Band gaps across crystals that contain selenium

Calculations with LDA, run in Quantum ESPRESSO, supply the band gaps of the 11 crystals that contain selenium in the table. We take the geometries from an earlier relaxation with PBEsol. Unlike the other columns, the mean atomic mass needs no calculation, since the formula fixes it.

```
crystal      structure  band gap (eV)  mean atomic mass (u)
TeSe              Imma          0.000                103.29
LaCuSeO         P4/nmm          1.445                 74.36
RuPbSe4           Cmmm          0.000                104.03
BaHg2Si2Se7         Pc          0.954                 95.62
ZnHgSe2           P3m1          0.000                105.98
Cd4SeS3             Pm          0.674                 78.10
Pb2SeS            P3m1          0.000                131.36
Mg4Se3S             Pm          2.544                 45.77
Hg4Se3S          P-43m          0.000                133.92
Zn2SeS             R3m          1.286                 60.45
AlGaCu2Se4         I-4          0.408                 67.46
```

A larger band gap usually goes with a lower mean atomic mass, although the trend is not strict. BaHg2Si2Se7 and AlGaCu2Se4 run against this trend: BaHg2Si2Se7 has the larger band gap (0.954 eV against 0.408 eV), yet its mean atomic mass is higher, 95.62 u against 67.46 u.